We calculated the formation energy and volume per atom of 14 crystals of space group Cm with PBE, running the calculations in CP2K. The table gathers the results. One column needs no calculation at all: the mean atomic mass comes straight from the formula.

```
crystal,mean atomic mass (u),formation energy (eV/atom),volume per atom (Å³)
Al5BP3N3,23.39,-0.513,14.191
Sc2SiGeO7,27.51,-2.793,12.294
Sc2InBN4,33.95,-0.824,14.352
Si5SnC2,35.39,0.341,16.636
CaMg2CdS4,41.17,-1.305,26.354
Ga5BP3N3,41.20,-0.109,14.929
In5BP3N3,59.99,0.216,18.989
TaNbW2S2O6,66.80,-1.724,13.317
TaNbW2S5O3,70.82,-1.168,16.273
Ga4SbAs3,78.18,-0.295,25.543
NbBiSe4,102.96,-0.434,28.316
GeSnTe2,111.63,-0.191,31.372
In5Ag4Sn3,113.48,-0.011,23.903
GeSnSb2Te5,119.21,-0.110,34.086
```

For volume per atom, the table runs from 12.294 Å³ for Sc2SiGeO7 up to 34.086 Å³ for GeSnSb2Te5. A crystal with a larger volume per atom will, more often than not, also have a higher mean atomic mass. The trend breaks for Si5SnC2 and TaNbW2S2O6: Si5SnC2 has a larger volume per atom (16.636 Å³, against 13.317 Å³ for TaNbW2S2O6), but the mean atomic mass of Si5SnC2 is lower, at 35.39 u against 66.80 u. The same kind of deviation appears for CaMg2CdS4 and TaNbW2S5O3. Although CaMg2CdS4 has the larger volume per atom of the two (26.354 Å³ versus 16.273 Å³), its mean atomic mass is lower: 41.17 u for CaMg2CdS4 and 70.82 u for TaNbW2S5O3. Averaged over the 3 crystals that contain oxygen, the volume per atom is 13.961 Å³, compared with 22.606 Å³ for the remaining crystals.